### Computed values of surface energy and mean nearest-neighbour distance in films that contain iridium

This table covers 12 films that contain iridium. For each crystal it gives surface energy and mean nearest-neighbour distance. The values come from r2SCAN calculations run in the unnamed code.

| crystal | crystal structure | film | surface energy (J/m²) | mean nearest-neighbour distance (Å) |
|---|---|---|---|---|
| BaIrGe(100) | P4/nmm | 4.2 Å | 0.846 | 2.62 |
| IrRuSiGe(110) | P4mm | 8.2 Å | 1.258 | 2.50 |
| TiIrO4(100) | Cmmm | 9.6 Å | 1.592 | 1.92 |
| LaIrP(110) | I4_1md | 4.4 Å | 1.121 | 2.46 |
| Au2PtIr(11-20) | P-6m2 | 8.3 Å | 1.447 | 2.63 |
| IrGeP(010) | Pmn2_1 | 10.8 Å | 2.217 | 2.33 |
| IrO2(110) | rutile | 9.6 Å | 1.800 | 1.95 |
| Ba2IrO4(100) | I4/mmm | 10.0 Å | 1.060 | 2.19 |
| ZrTaIr2Si2(100) | Pmn2_1 | 3.9 Å | 2.460 | 2.48 |
| VIr3(311) | Cu3Au type | 5.7 Å | 3.449 | 2.55 |
| YIr2Si2(100) | I4/mmm | 6.0 Å | 2.246 | 2.49 |
| Lu4Zn2CuIr(10-10) | R-3m | 6.9 Å | 1.493 | 2.81 |

The mean nearest-neighbour distance ranges from 1.92 Å for TiIrO4(100) to 2.81 Å for Lu4Zn2CuIr(10-10). In this table, the surface energy and the mean nearest-neighbour distance show no clear relation.